## Calculated shear modulus, bulk modulus, Poisson's ratio and transverse speed of sound of crystals of three elements

This table lists the shear modulus, bulk modulus, Poisson's ratio and transverse speed of sound of 8 crystals of three elements, which I calculated with optB86b-vdW in VASP 6.6.1.

```
crystal  structure  shear modulus (GPa)  bulk modulus (GPa)  Poisson's ratio  transverse speed of sound (km/s)
GaAgSe2      P-4m2                 15.6               55.60            0.372                             1.674
GaAgTe2      P-4m2                 14.1               45.15            0.358                             1.555
ScAl3N4      P-43m                 81.1              180.79            0.305                             4.968
AlRu2Si     P4/mmm                121.8              239.24            0.282                             3.834
Pb2SeS        R-3m                 30.7               56.06            0.269                             1.973
Al4PN3       P-43m                 84.8              153.21            0.266                             5.362
Al2RhOs    Heusler                126.0              224.86            0.264                             3.432
Sc2AlN3      P-3m1                155.1              220.86            0.215                             6.043
```

As a rule, the transverse speed of sound is higher where the shear modulus is higher, though not in every case. Against this tendency, the transverse speed of sound of Al2RhOs (3.432 km/s) is lower than that of ScAl3N4 (4.968 km/s), although Al2RhOs has a higher shear modulus (126.0 GPa against 81.1 GPa). The transverse speed of sound is highest for Sc2AlN3, at 6.043 km/s, and lowest for GaAgTe2, at 1.555 km/s.